### Values of band gap and effective hole mass for crystals that contain lithium

The band gap and effective hole mass shown here for 8 crystals that contain lithium come from LDA calculations run in SIESTA 5.4.2. Before these calculations, all structures had been relaxed with PBE.

```
crystal	band gap (eV)	hole mass (mₑ)
Li3PSeS3 (Aem2)	2.3	1.200
LiNbO3 (C2/m)	3.5	1.619
CsLiS2 (P3m1)	0.8	1.994
CsLi2AuS2 (C2/m)	2.4	1.529
LiAuTe (Fddd)	1.3	0.582
Li2TaNbO6 (C2/c)	3.7	1.574
SrLi2Nb2O7 (I4/mmm)	1.4	1.642
NaLiTaNbO6 (C2)	3.7	1.937
```

The effective hole mass doesn't follow the band gap in any obvious pattern across this table. CsLiS2 comes out on top for effective hole mass with 1.994 mₑ, while LiAuTe sits at the bottom with 0.582 mₑ.

With LDA, calculated band gaps usually come out smaller than the measured values.